# Volume per atom and density for crystals that contain aluminium

For 15 crystals that contain aluminium we ran SevenNet-l3i5 calculations in SevenNet 0.13.0. The table shows the resulting volume per atom and density.

```
crystal,structure,volume per atom (Å³),density (g/cm³)
TiNbAl2,Amm2,16.563,4.9
Al5GaN6,R3,10.800,3.7
Ta3Al3N8,P-6,14.215,6.1
AlSbP2,P-4m2,25.101,3.5
YAl3N4,P-43m,12.554,3.7
AlAuSe2,P3m1,25.986,6.1
GaAlP2,Pmc2_1,20.870,3.2
YAlCu,P-62m,19.203,5.2
AlBN2,Pmn2_1,8.145,3.4
Al3GaIn4O12,R3,10.797,6.2
Al2SiO5,P-1,9.476,3.5
Al2AsP,P3m1,22.045,3.0
Al2NiRh,P4/mmm,13.011,6.9
Mn6AlSi,Pm-3,11.345,7.0
Zr5AlSb3,P6_3/mcm,21.441,7.3
```

Zr5AlSb3 comes out on top in density, at 7.3 g/cm³, while Al2AsP sits at the bottom with 3.0 g/cm³. Sorting by density does not bring any clear order into volume per atom for this set.

A useful relation to keep in mind: density (g/cm³) = 1.6605 × mean atomic mass (u) / volume per atom (Å³). AlAuSe2 and Al3GaIn4O12 almost match in density, at 6.1 g/cm³ and 6.2 g/cm³, but differ clearly in volume per atom, at 25.986 Å³ and 10.797 Å³.